# Point defects in crystals that contain niobium: density of states near the Fermi level, change in volume per atom and distance to the site's neighbours

Below are 6 point defects in crystals that contain niobium with their density of states near the Fermi level, change in volume per atom and distance to the site's neighbours. All values come from PBEsol calculations run in VASP.

| crystal | crystal structure | defect | DOS within 0.4 eV of the Fermi level (states/eV per atom) | change in volume (%) | mean distance to neighbours (Å) |
|---|---|---|---|---|---|
| TaNbVC3 | P3m1 | Mo-doped, cell of 24 atoms | 0.393 | 1.2 | 2.1638 |
| TaNbCN | P-6 | 16.7% P | 0.326 | 3.6 | 2.3683 |
| TiTa2Nb3N6 | P3m1 | 16.7% Cl | 0.356 | 18.1 | 2.6576 |
| NbRh3 | Cu3Au type | 16.7% Pd | 0.629 | 0.8 | 2.7257 |
| Nb2AlCu | Pmmm | 25% Ga, −0.5% biaxial strain in the (001) plane | 0.641 | 0.1 | 2.8029 |
| Nb4SiC3 | P6_3/mmc | 25% Sb | 0.439 | 1.8 | 2.9339 |

Of all entries, TiTa2Nb3N6 with 16.7% Cl reaches the largest change in volume per atom with 18.1 %, while Nb2AlCu with 25% Ga stays at 0.1 %, the smallest value listed. There is a general tendency for the change in volume per atom to be smaller in crystals where the density of states near the Fermi level is higher. TiTa2Nb3N6 with 16.7% Cl goes against this tendency. Its density of states near the Fermi level is higher than that of TaNbCN with 16.7% P (0.356 states/eV per atom against 0.326 states/eV per atom), yet its change in volume per atom is larger (18.1 % against 3.6 %).